This table collects 9 crystals that contain boron together with their volume per atom and density. The values come from calculations with MACE-MPA-0, run in MACE. You do not need a calculation for the mean atomic mass: it comes straight from the formula.

```
crystal            mean atomic mass (u)  volume per atom (Å³)  density (g/cm³)
ScGaBN3 (Cm)                      27.92                10.273              4.5
In2BP3 (P3m1)                     55.56                21.612              4.3
AlBSbP (R3m)                      47.63                19.964              4.0
AlInBN3 (P2_1)                    32.44                10.117              5.3
LiB (NiAs type)                    8.88                10.837              1.4
Ta8BC3 (P422)                    124.54                13.202             15.7
BAs (zinc blende)                 42.87                13.877              5.1
LuScB2O6 (R-3)                    33.75                10.781              5.2
YInB2N4 (Cm)                      35.17                12.616              4.6
```

Crystals with a larger volume per atom mostly have a higher mean atomic mass as well. AlBSbP and Ta8BC3 go against this. With 19.964 Å³, AlBSbP has the larger volume per atom (for Ta8BC3 it is 13.202 Å³), but the mean atomic mass of AlBSbP, 47.63 u, is lower than that of Ta8BC3, 124.54 u. Of all the crystals in the table, In2BP3 has the largest volume per atom, 21.612 Å³, and AlInBN3 has the smallest, 10.117 Å³.